Defect formation energy and maximum atomic spin moment calculated for point defects in crystals that contain hydrogen

Using VASP with PBE, we computed the defect formation energy and maximum atomic spin moment of 19 point defects in crystals that contain hydrogen. The results are listed in the table.

```
crystal,crystal structure,defect,defect formation energy (eV),max. spin moment of an atom (μB)
RbKH2,R-3m,"Rb vacancy, cell of 27 atoms",2.710,0.04
MgH4Cl2O2,C2/m,"H vacancy, cell of 35 atoms",3.098,0.55
Sr2FeH6,Fm-3m,"H vacancy, cell of 35 atoms",1.491,0.50
AlH3,Pnnm,"Al vacancy (site 1 of 2), cell of 47 atoms",3.923,0.17
CrInH2O4,Pm,"In vacancy, cell of 31 atoms",3.331,2.47
NaH,I4/mmm,"H interstitial, +1% biaxial strain in the (001) plane, cell of 33 atoms",1.830,0.06
CaH2,Pnma,"H interstitial, cell of 25 atoms",2.581,0.07
LiHS,Pcca,"H vacancy (site 2 of 2), cell of 47 atoms",1.609,0.47
LiFePHO5,P-1,"O vacancy (site 1 of 5), cell of 35 atoms",3.978,4.05
CsNaH2O2,Pm,"Na vacancy, cell of 47 atoms",2.932,0.20
HfVH4,R-3m,"H vacancy (10-fold site), cell of 23 atoms",0.572,0.95
InHO2,Pmn2_1,"In vacancy, cell of 31 atoms",8.867,0.56
CsHF2,I4/mcm,"Cs vacancy, cell of 31 atoms",6.356,0.06
LaGdH6,R-3m,"Gd vacancy, cell of 31 atoms",6.364,6.77
KH3F4,R-3c,"F vacancy (next to 1 H), cell of 31 atoms",5.829,0.38
LiMgH3,R3c,"Mg vacancy, cell of 69 atoms",6.056,0.11
CaCdH4O4,–,"H vacancy (site 1 of 2), sheet, cell of 19 atoms",2.862,0.64
BaTiTe2H2,Pmm2,"H vacancy (1-fold site), +0.75% biaxial strain in the (100) plane, cell of 23 atoms",0.209,0.64
NiH2SO5,C2/c,"Ni interstitial, cell of 37 atoms",3.159,1.50
```

The largest maximum atomic spin moment in the table was found for the Gd vacancy in LaGdH6, at 6.77 μB, while the smallest maximum atomic spin moment was that of the Rb vacancy in RbKH2, at 0.04 μB. No clear relation between maximum atomic spin moment and defect formation energy could be seen in this table. Although the maximum atomic spin moment of the H vacancy in MgH4Cl2O2 (0.55 μB) was very close to that of the In vacancy in InHO2 (0.56 μB), the defect formation energy was clearly different: 3.098 eV for the H vacancy in MgH4Cl2O2 and 8.867 eV for the In vacancy in InHO2. The defects had no charge, and the energies assumed that atoms were exchanged with the pure elements.